This table holds Young's modulus and bulk modulus for 15 crystals of three elements. The calculations used PET-OMat-S as implemented in UPET.

```
crystal	structure	Young's modulus (GPa)	bulk modulus (GPa)
Cd2TeSe	P-4m2	38.0	39.56
SnPb3Te4	Cmmm	47.7	37.49
NbMnSn2	P2_1	62.5	84.67
Al2GaAs3	Imm2	98.8	64.20
NbInS4	R-3m	106.5	77.55
InCuPd2	I4/mmm	124.6	135.37
YNbFe4	F-43m	128.9	116.75
Si7Ge2C	R3m	135.3	86.53
Pt8Si3Ge	I4/mmm	159.1	195.43
PdPtSi2	Pmn2_1	171.1	157.52
VMoH	Cm	175.6	207.39
NiCuPt	P3m1	209.3	191.78
ZrHf5N8	R-3m	209.6	207.04
MnFe4Co3	Pm	216.2	158.50
TaV4N5	P-6m2	590.9	346.08
```

In Young's modulus, Cd2TeSe sits at the bottom with 38.0 GPa. TaV4N5 sits at the top with 590.9 GPa. A higher bulk modulus tends to go with a higher Young's modulus. Not all crystals follow this. VMoH has a higher bulk modulus than MnFe4Co3, 207.39 GPa against 158.50 GPa. Its Young's modulus, 175.6 GPa, is still lower than the 216.2 GPa of MnFe4Co3.